# Effective electron mass and lattice parameter a of crystals of space group R3

We calculate the effective electron mass and lattice parameter a of 7 crystals of space group R3 with revPBE, running GPAW, and collect the results in this table. The formula alone fixes the mean atomic mass, so this column is not a calculated result.

| crystal | electron mass (mₑ) | mean atomic mass (u) | a (Å) |
|---|---|---|---|
| ScGaIn2O6 | 0.3 | 44 | 5.414 |
| ScAl2GaO6 | 0.4 | 26 | 5.040 |
| YAl2GaO6 | 0.4 | 31 | 5.188 |
| Li2TaSbO6 | 0.7 | 41 | 5.240 |
| LuAl2GaO6 | 0.3 | 39 | 5.122 |
| Al2GaInO6 | 0.3 | 33 | 5.091 |
| Li2TaPO6 | 1.1 | 32 | 5.012 |

As a rule, though not without exceptions, the lattice parameter a is larger where the mean atomic mass is higher. Compare Al2GaInO6 with YAl2GaO6: Al2GaInO6 has a higher mean atomic mass (33 u against 31 u), and still its lattice parameter a is smaller (5.091 Å against 5.188 Å). The lattice parameter a ranges from 5.012 Å for Li2TaPO6 to 5.414 Å for ScGaIn2O6.